The table below lists the minimum direct gap and formation energy of 19 crystals that contain lead, all calculated with rSCAN in VASP.

| crystal | minimum direct gap (eV) | formation energy (eV/atom) |
|---|---|---|
| SiPbO4 (I-4) | 2.6 | -1.81 |
| Pb2SeS (P4/mmm) | 0.5 | -0.68 |
| ZrTiPb2O6 (P4/mmm) | 2.0 | -2.64 |
| ZrSnPb2O6 (P4mm) | 3.0 | -2.24 |
| TaPbNO2 (P4/mmm) | 0.9 | -1.77 |
| TaPb2BiO6 (Amm2) | 2.2 | -1.90 |
| SrTi2PbO6 (P4/mmm) | 2.4 | -3.04 |
| Pb2SeS (R-3m) | 0.6 | -0.69 |
| HfTiPb2O6 (Pmm2) | 2.6 | -2.74 |
| Sn4PbTe5 (I4/mmm) | 0.3 | -0.31 |
| TiSnPb2O6 (P4/mmm) | 2.1 | -2.11 |
| ZrSnPb2O6 (Fm-3m) | 3.0 | -2.18 |
| HgPbS2 (R-3m) | 1.1 | -0.35 |
| NbPbNO2 (P4/mmm) | 0.4 | -1.65 |
| HfPbO3 (P4mm) | 3.1 | -2.86 |
| TiSnPb2O6 (I4mm) | 3.1 | -2.13 |
| Ba4PbO5 (I4/m) | 2.9 | -2.48 |
| HfTiPb2O6 (P4mm) | 3.3 | -2.75 |
| ScNbPb2O6 (P4/mmm) | 1.7 | -2.48 |

The formation energy is highest for Sn4PbTe5, at -0.31 eV/atom, and lowest for SrTi2PbO6, at -3.04 eV/atom. Broadly speaking, the minimum direct gap falls as the formation energy rises, though there are some exceptions. TiSnPb2O6 (I4mm) goes against this. Its formation energy is higher than that of SrTi2PbO6 (-2.13 eV/atom against -3.04 eV/atom), yet its minimum direct gap is larger (3.1 eV against 2.4 eV).